## Computed surface energy and work function across films with (110) faces

For 13 films with (110) faces, surface energy and work function were calculated with Quantum ESPRESSO at the LDA level, and the results are collected below.

```
crystal        crystal structure    film  surface energy (J/m²)  work function (eV)
AlCo(110)              CsCl type   7.9 Å                    2.6                5.12
MnRh(110)              CsCl type   4.2 Å                    2.4                5.02
AlNi(110)              CsCl type   6.0 Å                    1.9                4.96
Cu(110)                      fcc   5.0 Å                    2.1                4.88
HgPd(110)                 P4/mmm   6.3 Å                    1.2                4.85
MnGa(110)                 P4/mmm  11.3 Å                    1.9                4.69
Ag(110)                      fcc   7.1 Å                    1.4                4.59
Al2Ru(110)          antifluorite   4.1 Å                    1.7                4.50
LiInO(110)                P4/mmm  10.4 Å                    0.6                4.25
HfC(110)               rock salt   4.8 Å                    4.2                3.95
TiMo(110)                   C2/m   3.9 Å                    2.6                3.92
HfTi2(110)                  C2/m  11.5 Å                    2.2                3.67
SrMgScCd(110)               P4mm  10.4 Å                    0.8                3.39
```

No clear connection between work function and surface energy appears in these results. For the rest of the table the mean work function is 4.32 eV, whereas the 3 crystals that contain aluminium average 4.86 eV. Ranked by work function, AlCo(110) stands at the top with 5.12 eV and SrMgScCd(110) at the bottom with 3.39 eV.